## Computed minimum direct gaps of crystals of space group Fm-3m

Below are calculated minimum direct gaps for 12 crystals of space group Fm-3m. The calculations used GLLB-SC and ran in GPAW. The structures themselves were not relaxed here. That was done before, with PBEsol. The mean atomic mass is bookkeeping. It follows from the formula of each crystal.

```
crystal     minimum direct gap (eV)  mean atomic mass (u)
Cs2TeI6                       2.465                   128
Cs2ZrI6                       3.099                   124
Cs2AgBiCl6                    4.151                    80
Ba2TaBiO6                     4.402                    76
Cs2AgSbCl6                    3.322                    71
Ba2CdWO6                      5.365                    67
Cs2AgAsCl6                    3.226                    66
Rb2PdCl6                      2.406                    54
Ba2ZnMoO6                     4.199                    53
K2TlAgF6                      1.958                    50
K2GaAgCl6                     1.967                    47
BaSrTi2O6                     3.843                    42
```

- Knowing the mean atomic mass of a crystal in this table tells you little about its minimum direct gap.
- Rb2PdCl6 and Ba2ZnMoO6 nearly match in mean atomic mass (54 u and 53 u). Their minimum direct gap values, 2.406 eV and 4.199 eV, are far apart.
- The minimum direct gap climbs steadily in the series Cs2AgAsCl6 3.226 eV, Cs2AgSbCl6 3.322 eV, Cs2AgBiCl6 4.151 eV. Each step replaces one element with the next one down the same group.